# Overview of the calculated defect formation energy and density of states near the Fermi level of point defects in crystals that contain nickel

Listed below are the defect formation energy and density of states near the Fermi level of 6 point defects in crystals that contain nickel, as calculated with PBE using VASP.

| crystal | crystal structure | defect | defect formation energy (eV) | DOS within 0.4 eV of the Fermi level (states/eV per atom) |
|---|---|---|---|---|
| Al5Ni2 | P6_3/mmc | C interstitial, cell of 29 atoms | 1.6 | 0.35 |
| Co2NiSi6 | I4/mmm | H interstitial, cell of 37 atoms | 1.0 | 0.22 |
| GaNi | CsCl type | Ni vacancy, cell of 31 atoms | -0.3 | 0.48 |
| Ni3N | P6_322 | N interstitial, cell of 25 atoms | 3.2 | 0.63 |
| Ni3IrSi2Ge2 | I4mm | Ir-on-Ni antisite (next to 4 Ge and 2 Si), cell of 32 atoms | 0.1 | 0.26 |
| NiPdSi2 | Pmc2_1 | Pd-on-Ni antisite, cell of 32 atoms | 0.1 | 0.28 |

Within this set, the defect formation energies and densities of states near the Fermi level show no evident correlation.

The defects are neutral, and their energies refer to atoms exchanged with the pure elements.